This table contains 15 films that contain scandium. Their surface energy, density of states near the Fermi level and mean nearest-neighbour distance were computed with PBEsol in GPAW 26.7.0.

| crystal | crystal structure | film | surface energy (J/m²) | DOS within 0.2 eV of the Fermi level (states/eV per atom) | mean nearest-neighbour distance (Å) |
|---|---|---|---|---|---|
| ScN(110) | rock salt | 4.7 Å | 3.27 | 0.29 | 2.179 |
| ScTaB2(100) | Pmn2_1 | 6.3 Å | 2.94 | 0.41 | 2.049 |
| ScVB2(100) | Pmn2_1 | 6.1 Å | 2.79 | 0.50 | 1.995 |
| ScAu2(100) | I4/mmm | 8.8 Å | 1.80 | 0.54 | 2.788 |
| ScGa4Mo2(101) | I4/mmm | 8.2 Å | 1.59 | 0.54 | 2.596 |
| ScGe(010) | Cmcm | 10.0 Å | 1.15 | 0.55 | 2.705 |
| ScVGe4(110) | F222 | 6.5 Å | 1.39 | 0.59 | 2.544 |
| ScB2(11-20) | P6/mmm | 6.3 Å | 3.34 | 0.60 | 1.942 |
| ScCu2PS2(100) | I4/mmm | 5.5 Å | 0.72 | 0.68 | 2.284 |
| NaLi6Sc(10-10) | R-3m | 4.3 Å | 0.59 | 0.93 | 2.912 |
| ScVSiGe(010) | Pmc2_1 | 5.1 Å | 1.99 | 1.20 | 2.464 |
| Sc3Al(0001) | P6_3/mmc | 9.9 Å | 1.42 | 1.63 | 2.988 |
| Sc3In(111) | Cu3Au type | 5.2 Å | 1.28 | 1.70 | 3.084 |
| Sc3Sn(111) | Cu3Au type | 10.3 Å | 1.22 | 1.88 | 3.124 |
| YSc(11-20) | WC type | 5.2 Å | 1.18 | 2.18 | 3.176 |

Crystals with a higher surface energy tend to have a smaller mean nearest-neighbour distance. An exception is formed by Sc3Al(0001) and ScCu2PS2(100): Sc3Al(0001) has the higher surface energy (1.42 J/m² against 0.72 J/m²), yet its mean nearest-neighbour distance is larger (2.988 Å against 2.284 Å). ScAu2(100) and ScVGe4(110) constitute a further case that runs counter to the tendency. The surface energy is higher for ScAu2(100), at 1.80 J/m² versus 1.39 J/m², whereas the mean nearest-neighbour distance is larger for ScAu2(100) (2.788 Å) than for ScVGe4(110) (2.544 Å).